The table below gives the maximum atomic spin moment and density of states near the Fermi level of 12 films that contain iron, calculated with RPBE in SIESTA 5.4.2. Prior to these calculations, all structures had been relaxed using PBEsol.

| crystal | crystal structure | film | max. spin moment of an atom (μB) | DOS within 0.2 eV of the Fermi level (states/eV per atom) |
|---|---|---|---|---|
| MnFePdSi(110) | F-43m | 4.1 Å | 3.907 | 0.797 |
| Mn2FeSn(100) | Ama2 | 6.3 Å | 3.559 | 0.928 |
| Mn2Fe2Co(100) | C2/m | 11.5 Å | 3.346 | 1.138 |
| FeRh(110) | CsCl type | 6.3 Å | 3.287 | 0.761 |
| FeCo(010) | Cmmm | 8.0 Å | 2.873 | 0.821 |
| FeNi(101) | P4/mmm | 8.1 Å | 2.804 | 0.835 |
| Fe2Co(010) | Fmmm | 9.9 Å | 2.738 | 0.719 |
| AlFeCo2(110) | – | 8 Å, Al at the surface | 2.707 | 0.580 |
| Mn2Fe3(001) | Fmmm | 9.9 Å | 2.384 | 1.337 |
| AlFe(110) | – | 8 Å, Al at the surface | 2.073 | 0.879 |
| TiAlFe2(110) | – | 8 Å, Ti at the surface | 1.502 | 1.083 |
| FeNiB2(110) | Amm2 | 6.2 Å | 1.315 | 0.490 |

The density of states near the Fermi level and the maximum atomic spin moment do not appear to be related in any consistent way here. The density of states near the Fermi level ranges from 0.490 states/eV per atom for FeNiB2(110) up to 1.337 states/eV per atom for Mn2Fe3(001). Among the crystals that contain manganese, 4 in all, the mean density of states near the Fermi level comes to 1.050 states/eV per atom, whereas the other entries give a mean of 0.771 states/eV per atom.